The table below lists the change in volume per atom, substitution energy, density of states near the Fermi level and distance to the site's neighbours of 19 molybdenum-doped crystals, all calculated with r2SCAN in the unnamed plane-wave code.

```json
[
  {"crystal": "W2C", "crystal structure": "P-31m", "defect": "Mo-doped, cell of 27 atoms", "change in volume (%)": -0.01, "substitution energy (eV)": -0.24, "DOS within 0.4 eV of the Fermi level (states/eV per atom)": 0.5, "mean distance to neighbours (Å)": 2.1156},
  {"crystal": "ScB2", "crystal structure": "P6/mmm", "defect": "Mo-doped, cell of 54 atoms", "change in volume (%)": -1.31, "substitution energy (eV)": 0.26, "DOS within 0.4 eV of the Fermi level (states/eV per atom)": 0.3, "mean distance to neighbours (Å)": 2.4922},
  {"crystal": "ZrHfC", "crystal structure": "Pmn2_1", "defect": "Mo-doped, cell of 24 atoms", "change in volume (%)": -1.83, "substitution energy (eV)": 0.82, "DOS within 0.4 eV of the Fermi level (states/eV per atom)": 0.5, "mean distance to neighbours (Å)": 2.1712},
  {"crystal": "Ti3Ta3Al2C4", "crystal structure": "P-3m1", "defect": "Mo-doped, cell of 48 atoms", "change in volume (%)": -0.28, "substitution energy (eV)": 1.27, "DOS within 0.4 eV of the Fermi level (states/eV per atom)": 0.3, "mean distance to neighbours (Å)": 2.2216},
  {"crystal": "TiNbB2", "crystal structure": "Amm2", "defect": "Mo-doped, cell of 28 atoms", "change in volume (%)": -1.04, "substitution energy (eV)": 0.08, "DOS within 0.4 eV of the Fermi level (states/eV per atom)": 0.4, "mean distance to neighbours (Å)": 2.3877},
  {"crystal": "TaAgS3", "crystal structure": "Cmcm", "defect": "Mo-doped, cell of 30 atoms", "change in volume (%)": -0.84, "substitution energy (eV)": 2.12, "DOS within 0.4 eV of the Fermi level (states/eV per atom)": 0.1, "mean distance to neighbours (Å)": 2.5421},
  {"crystal": "ZrB2", "crystal structure": "P6/mmm", "defect": "Mo-doped, cell of 54 atoms", "change in volume (%)": -0.96, "substitution energy (eV)": 2.59, "DOS within 0.4 eV of the Fermi level (states/eV per atom)": 0.1, "mean distance to neighbours (Å)": 2.5199},
  {"crystal": "Hf2CN", "crystal structure": "C2/m", "defect": "Mo-doped, cell of 32 atoms", "change in volume (%)": -0.79, "substitution energy (eV)": 2.93, "DOS within 0.4 eV of the Fermi level (states/eV per atom)": 0.2, "mean distance to neighbours (Å)": 2.3243},
  {"crystal": "VRh", "crystal structure": "P4/mmm", "defect": "Mo-doped, cell of 32 atoms", "change in volume (%)": 0.59, "substitution energy (eV)": 0.46, "DOS within 0.4 eV of the Fermi level (states/eV per atom)": 1.0, "mean distance to neighbours (Å)": 2.6766},
  {"crystal": "TiAl2W3C2", "crystal structure": "P3m1", "defect": "Mo-doped, cell of 32 atoms", "change in volume (%)": 0.03, "substitution energy (eV)": -0.47, "DOS within 0.4 eV of the Fermi level (states/eV per atom)": 0.4, "mean distance to neighbours (Å)": 2.1362},
  {"crystal": "V3Ni", "crystal structure": "Pm-3n", "defect": "Mo-doped, cell of 32 atoms", "change in volume (%)": 0.70, "substitution energy (eV)": 0.36, "DOS within 0.4 eV of the Fermi level (states/eV per atom)": 1.3, "mean distance to neighbours (Å)": 2.7197},
  {"crystal": "Hf2TiC3", "crystal structure": "Cmmm", "defect": "Mo-doped, cell of 24 atoms", "change in volume (%)": -0.33, "substitution energy (eV)": 1.72, "DOS within 0.4 eV of the Fermi level (states/eV per atom)": 0.2, "mean distance to neighbours (Å)": 2.2545},
  {"crystal": "Zr3NbC2N2", "crystal structure": "R-3m", "defect": "Mo-doped, cell of 32 atoms", "change in volume (%)": -0.56, "substitution energy (eV)": 1.48, "DOS within 0.4 eV of the Fermi level (states/eV per atom)": 0.3, "mean distance to neighbours (Å)": 2.2597},
  {"crystal": "TaVC2", "crystal structure": "R-3m", "defect": "Mo-doped, cell of 28 atoms", "change in volume (%)": -0.30, "substitution energy (eV)": 1.41, "DOS within 0.4 eV of the Fermi level (states/eV per atom)": 0.4, "mean distance to neighbours (Å)": 2.2105},
  {"crystal": "Zr3HfC4", "crystal structure": "Cmmm", "defect": "Mo-doped, −2.4% biaxial strain in the (110) plane, cell of 32 atoms", "change in volume (%)": -0.79, "substitution energy (eV)": 2.01, "DOS within 0.4 eV of the Fermi level (states/eV per atom)": 0.2, "mean distance to neighbours (Å)": 2.2503},
  {"crystal": "ZrN", "crystal structure": "rock salt", "defect": "Mo-doped, cell of 32 atoms", "change in volume (%)": -1.03, "substitution energy (eV)": 3.33, "DOS within 0.4 eV of the Fermi level (states/eV per atom)": 0.3, "mean distance to neighbours (Å)": 2.3111},
  {"crystal": "Rh3W", "crystal structure": "P6_3/mmc", "defect": "Mo-doped, cell of 24 atoms", "change in volume (%)": -0.04, "substitution energy (eV)": 0.07, "DOS within 0.4 eV of the Fermi level (states/eV per atom)": 0.7, "mean distance to neighbours (Å)": 2.7080},
  {"crystal": "V7Co", "crystal structure": "Im-3m", "defect": "Mo-doped, cell of 32 atoms", "change in volume (%)": 0.59, "substitution energy (eV)": -0.26, "DOS within 0.4 eV of the Fermi level (states/eV per atom)": 1.2, "mean distance to neighbours (Å)": 2.5612},
  {"crystal": "La2BiO2", "crystal structure": "I4/mmm", "defect": "Mo-doped, cell of 25 atoms", "change in volume (%)": 2.91, "substitution energy (eV)": 4.38, "DOS within 0.4 eV of the Fermi level (states/eV per atom)": 0.1, "mean distance to neighbours (Å)": 3.8510}
]
```

As a rough rule, crystals with a higher density of states near the Fermi level here tend to have a lower substitution energy, though not in every case. For Mo-doped V3Ni and Mo-doped TiAl2W3C2, the density of states near the Fermi level is 1.3 states/eV per atom and 0.4 states/eV per atom, and the substitution energy is 0.36 eV and -0.47 eV. Here the crystal with the higher density of states near the Fermi level has the higher substitution energy, against the tendency. Note on conventions: neutral defects only, and energies relative to the pure elements as the source or sink of atoms.